Crystals of space group Cm that contain phosphorus compared by density, band gap and volume per atom

Here are 18 crystals of space group Cm that contain phosphorus. Their density, band gap and volume per atom were calculated with PBE in SIESTA. Only the mean atomic mass is not a calculated value. It follows from the formula.

\begin{tabular}{lrrrr}
\hline
crystal & density (g/cm³) & band gap (eV) & volume per atom (Å³) & mean atomic mass (u) \\
\hline
TaNb3P4 & 7.6 & 0.00 & 16.04 & 73 \\
AlGa5P6 & 3.6 & 1.37 & 21.29 & 47 \\
GaInSbP & 4.9 & 0.00 & 28.39 & 84 \\
In3PN2 & 5.7 & 0.00 & 19.63 & 67 \\
Y2Sc3InP6 & 4.1 & 0.00 & 20.72 & 51 \\
Ta2Nb2AsP3 & 9.0 & 0.00 & 16.45 & 89 \\
Al5Sb2P3 & 3.2 & 0.79 & 24.49 & 47 \\
Au4Pb2SbP3 & 9.8 & 0.00 & 24.08 & 142 \\
In6Sb3As2P & 6.3 & 0.00 & 27.33 & 103 \\
In8AsP7 & 4.6 & 0.37 & 27.16 & 76 \\
AlGa2P3 & 3.4 & 1.45 & 21.24 & 43 \\
Al5InAs3P3 & 3.4 & 1.24 & 23.31 & 47 \\
InB2PN2 & 3.4 & 0.82 & 15.76 & 33 \\
Ga5InP6 & 4.0 & 1.06 & 22.20 & 54 \\
GaInAsP & 4.7 & 0.19 & 25.51 & 73 \\
Al3Ga2InPN5 & 4.5 & 0.00 & 13.54 & 36 \\
GaIn5As4P2 & 5.0 & 0.00 & 27.86 & 84 \\
AlGa3As2P2 & 4.1 & 0.89 & 22.61 & 56 \\
\hline
\end{tabular}

Au4Pb2SbP3 tops the table in density with 9.8 g/cm³, while Al5Sb2P3 sits at the bottom with 3.2 g/cm³. A higher mean atomic mass usually goes with a higher density. An exception: AlGa5P6 has a higher mean atomic mass than Al3Ga2InPN5 (47 u, 36 u), and still its density is lower (3.6 g/cm³, 4.5 g/cm³). The reason AlGa5P6 comes out less dense than Al3Ga2InPN5, despite heavier atoms, is its volume per atom of 21.29 Å³ against 13.54 Å³. Since density is mass per atom divided by volume per atom, the extra room outweighs the extra mass.